Let's look at 10 crystals that contain nickel. We use the unnamed code with PBEsol to calculate their volume per atom, formation energy and density, and the table sums them up. The formula alone fixes the mean atomic mass, so that column needs no calculation.

| crystal | structure | volume per atom (Å³) | formation energy (eV/atom) | mean atomic mass (u) | density (g/cm³) |
|---|---|---|---|---|---|
| Mg2NiO3 | Immm | 9.14 | -2.0602 | 25.88 | 4.70 |
| Ni2GeO4F2 | Pnma | 10.23 | -1.3145 | 32.45 | 5.27 |
| Ni7Pd | Fm-3m | 10.99 | 0.0352 | 64.66 | 9.77 |
| AlNi | P2_13 | 11.98 | -0.6452 | 42.84 | 5.94 |
| Al4Ni3Ru | P4/mmm | 12.11 | -0.6894 | 48.13 | 6.60 |
| Al3InCo2Ni2 | I4mm | 12.36 | -0.4340 | 53.88 | 7.24 |
| Ni4Ir4Si5Ge3 | Pm | 13.55 | -0.5465 | 85.12 | 10.43 |
| Ca2Zn5Ni5 | P-3m1 | 14.66 | -0.2334 | 58.38 | 6.61 |
| SrNiCuAs2 | I-4m2 | 17.57 | -0.6096 | 71.94 | 6.80 |
| LiAlNi4Se8 | F-43m | 18.54 | -0.4206 | 64.32 | 5.76 |

If we compare any two crystals, the one with the larger volume per atom most often has the higher mean atomic mass as well. Not every pair follows it. Al3InCo2Ni2 has a volume per atom of 12.36 Å³ and Ni7Pd one of 10.99 Å³, but the mean atomic mass of Al3InCo2Ni2 is 53.88 u, which is lower than the 64.66 u of Ni7Pd. We also see it for LiAlNi4Se8 compared with Ni4Ir4Si5Ge3: LiAlNi4Se8 has the larger volume per atom, 18.54 Å³ to 13.55 Å³, while its mean atomic mass of 64.32 u is lower than the 85.12 u we get for Ni4Ir4Si5Ge3. Of all these crystals, Mg2NiO3 shows the smallest volume per atom at 9.14 Å³, while LiAlNi4Se8 reaches 18.54 Å³, the largest volume per atom here. These results leave open whether every crystal in the list can be made, and some of them exist only on paper.